# Distance to the site's neighbours and density of states near the Fermi level of point defects in crystals that contain germanium

We start from a table of 11 point defects in crystals that contain germanium. The columns give the distance to the site's neighbours and density of states near the Fermi level, which were obtained from LDA calculations run in CP2K 2026.2.

| crystal | crystal structure | defect | mean distance to neighbours (Å) | DOS within 0.4 eV of the Fermi level (states/eV per atom) |
|---|---|---|---|---|
| SiGeSn | P3m1 | 25% Ga | 2.4492 | 0.18 |
| SiGePbC | P3m1 | 25% Sb | 2.5156 | 0.21 |
| Si3GeC2 | I-4m2 | As-doped, cell of 30 atoms | 2.2980 | 0.16 |
| Si4GeC3 | P-43m | 12.5% Ga | 2.1065 | 0.20 |
| Si3Ge3Sn2C2 | R3m | Al-doped, cell of 30 atoms | 1.9398 | 0.14 |
| Ni4Si3Ge | R3 | 25% Fe | 2.5438 | 0.37 |
| TiVSiGe | Pmm2 | 12.5% In | 2.7805 | 0.69 |
| Si7Ge4SnC4 | P3m1 | 14.3% Ga | 2.0741 | 0.13 |
| Si3Ge3SnC | Pm | 16.7% As | 2.4699 | 0.16 |
| GeSb2Te2Se2 | R-3m | P-doped, cell of 28 atoms | 2.8201 | 0.33 |
| Si3Ge3Sn4 | Imm2 | 25% As | 2.4723 | 0.23 |

Reading down the density of states near the Fermi level column, TiVSiGe with 12.5% In has the highest value at 0.69 states/eV per atom, and Si7Ge4SnC4 with 14.3% Ga has the lowest at 0.13 states/eV per atom. There is a clear tendency here: where the density of states near the Fermi level is higher, the distance to the site's neighbours is usually larger too. An exception appears with Si4GeC3 with 12.5% Ga and Si3Ge3SnC with 16.7% As. Although Si4GeC3 with 12.5% Ga has the higher density of states near the Fermi level (0.20 states/eV per atom against 0.16 states/eV per atom), its distance to the site's neighbours of 2.1065 Å is smaller than the 2.4699 Å of Si3Ge3SnC with 16.7% As. If we pick out the 6 crystals that contain carbon, their mean density of states near the Fermi level is 0.17 states/eV per atom, compared with 0.36 states/eV per atom for the remaining ones.